The Young's modulus, longitudinal speed of sound and Debye temperature of 8 crystals that contain niobium were calculated with MACE-MPA-0, using MACE, and are given in the table.

```
crystal       structure  Young's modulus (GPa)  longitudinal speed of sound (km/s)  elastic Debye temperature (K)
Ta5Nb             P-3m1                   90.2                               3.951                          185.9
Ta3Nb3Co4Cu2     I4/mmm                  138.2                               4.631                          290.8
KSrNbSbO6         F-43m                  153.7                               5.928                          474.1
LuNbO4           Pmc2_1                  166.3                               5.428                          421.6
Nb6SnPb            Pm-3                  167.3                               4.810                          322.8
BaCaNb2O6        P4/mmm                  169.2                               6.763                          471.2
NbMo7              C2/m                  291.0                               6.720                          438.9
HfNbC2             Imma                  482.1                               7.406                          629.4
```

Of all entries, HfNbC2 has the highest Young's modulus, 482.1 GPa, and Ta5Nb the lowest Young's modulus, 90.2 GPa. Young's modulus tends to be higher where longitudinal speed of sound is higher. KSrNbSbO6 and Nb6SnPb go against this: KSrNbSbO6 has the higher longitudinal speed of sound (5.928 km/s against 4.810 km/s) but the lower Young's modulus (153.7 GPa against 167.3 GPa).